In this example we computed the outward shift of the neighbours and maximum shift of a host atom of 9 point defects in crystals that contain aluminium. Every calculation used EAM and was run in LAMMPS 22 Jul 2025.

```
crystal   crystal structure                                                defect  mean outward shift of neighbours (Å)  max. shift of a host atom (Å)
Al5Co4Ni               P4/m                          Co vacancy, cell of 29 atoms                                 −0.03                          0.043
ZrAl2              P6_3/mmc                          Zr vacancy, cell of 35 atoms                                 −0.02                          0.067
AlCu                   R-3m                   Cu-on-Al antisite, cell of 36 atoms                                 −0.03                          0.040
Al3Cu                 P-3m1                          Cu vacancy, cell of 35 atoms                                 −0.01                          0.059
Al4Ni                  I4/m                   Al-on-Ni antisite, cell of 30 atoms                                  0.06                          0.088
Al5Ni3                 C2/m  Al vacancy (next to 7 Al and 5 Ni), cell of 31 atoms                                 −0.04                          0.209
TiAl3                  Cmmm                          Ti vacancy, cell of 35 atoms                                 −0.03                          0.041
Al4Ni3                 C2/m     Ni-on-Al antisite (site 2 of 2), cell of 35 atoms                                  0.03                          0.247
Al2Cu                  Cmcm  Al vacancy (next to 6 Al and 6 Cu), cell of 35 atoms                                 −0.05                          0.248
```

We looked for a trend between the maximum shift of a host atom and the outward shift of the neighbours and did not find one in this table. We compared the Ni-on-Al antisite in Al4Ni3 and the Al vacancy in Al2Cu, which had nearly the same maximum shift of a host atom: 0.247 Å and 0.248 Å. Their outward shift of the neighbours came out clearly different, at 0.03 Å and −0.05 Å.